## Results for crystals of space group P3m1 that contain antimony: formation energy, Fermi velocity and density

We ran PBEsol calculations in VASP for 8 crystals of space group P3m1 that contain antimony, and the table shows the resulting formation energy, Fermi velocity and density. Not all of these crystals are necessarily makeable, and calculations like these cannot settle that. Some exist only on paper.

```
crystal,formation energy (eV/atom),mean Fermi velocity (×10⁵ m/s),density (g/cm³)
MnSiSb2,0.390,4.03,5.125
SrSiSb2,0.053,2.65,4.534
MnNiSbI,0.040,3.74,7.467
CoNiSbI,-0.002,3.01,8.629
CuIrSbAs,-0.081,5.24,10.492
CuRhSbAs,-0.198,5.61,8.636
GaAuPdSb,-0.310,8.47,10.572
PdPtPbSb,-0.351,7.63,12.486
```

If you sort by formation energy, MnSiSb2 comes out on top with 0.390 eV/atom, while PdPtPbSb sits at the bottom with -0.351 eV/atom. Looking at density and formation energy side by side, most crystals with a higher density show a lower formation energy. One exception is MnSiSb2. Its density is higher than that of SrSiSb2 (5.125 g/cm³ against 4.534 g/cm³), yet its formation energy is higher (0.390 eV/atom against 0.053 eV/atom).